### Results for crystals of space group I222: lattice parameter a and density

The following table contains calculated values of the lattice parameter a and density for 10 crystals of space group I222. The calculations were performed in GPAW with PBEsol.

| crystal | a (Å) | density (g/cm³) |
|---|---|---|
| GaIn2TlTe4 | 6.90 | 7.07 |
| GaInTe2 | 6.83 | 6.47 |
| AlGaIn2Te4 | 6.85 | 6.22 |
| GaInSe2 | 6.47 | 5.85 |
| BaTiAg2Se4 | 6.61 | 5.75 |
| Al2GaInTe4 | 6.60 | 5.70 |
| GaInS2 | 6.27 | 4.68 |
| ZrHf4SnO12 | 6.13 | 4.20 |
| Na4ZnCdS4 | 6.18 | 2.99 |
| K4CrCuS4 | 5.99 | 2.67 |

The highest density in the table belongs to GaIn2TlTe4 (7.07 g/cm³). The lowest belongs to K4CrCuS4 (2.67 g/cm³). The data indicate that lattice parameter a and density tend to increase together. A larger lattice parameter a is mostly accompanied by a higher density. This does not hold for AlGaIn2Te4 and GaInTe2. The lattice parameter a is 6.85 Å for AlGaIn2Te4 and 6.83 Å for GaInTe2, whereas the density is 6.22 g/cm³ for AlGaIn2Te4 and 6.47 g/cm³ for GaInTe2, so that the density of AlGaIn2Te4 is lower. A mean density of 3.45 g/cm³ is obtained for the 3 crystals that contain sulfur, against 5.89 g/cm³ for all others. A monotonic increase in density is seen down the group in the series GaInS2 4.68 g/cm³, GaInSe2 5.85 g/cm³, GaInTe2 6.47 g/cm³.